# Crystals of space group P4mm that contain fluorine and their computed mean nearest-neighbour distance and lattice parameter c

Here we have 7 crystals of space group P4mm that contain fluorine. Their mean nearest-neighbour distance and lattice parameter c were computed with PBE+D3(BJ), using VASP 6.6.1.

| crystal | mean nearest-neighbour distance (Å) | c (Å) |
|---|---|---|
| ScCuCl2F2 | 2.2470 | 7.96 |
| InCuCl2F2 | 2.2770 | 7.71 |
| ScCuBr2F2 | 2.2945 | 8.36 |
| ScCuI2F2 | 2.3353 | 8.55 |
| CuSbBr2F2 | 2.3698 | 8.45 |
| AgSbBr2F2 | 2.4820 | 8.45 |
| AuSbBr2F2 | 2.5124 | 8.86 |

Looking at the lattice parameter c, AuSbBr2F2 sits at the top with 8.86 Å, while InCuCl2F2 is at the bottom with 7.71 Å. If you compare crystals two at a time, the one with the larger lattice parameter c mostly also has the larger mean nearest-neighbour distance.

The tendency does not hold for ScCuI2F2 compared with AgSbBr2F2. Although the lattice parameter c of ScCuI2F2 is larger, at 8.55 Å against 8.45 Å, its mean nearest-neighbour distance of 2.3353 Å is smaller than the 2.4820 Å of AgSbBr2F2. The 4 crystals that contain bromine have a mean lattice parameter c of 8.53 Å, and the others one of 8.07 Å. Here the lattice parameter c increases step by step as one element moves down its group: ScCuCl2F2 7.96 Å, ScCuBr2F2 8.36 Å, ScCuI2F2 8.55 Å.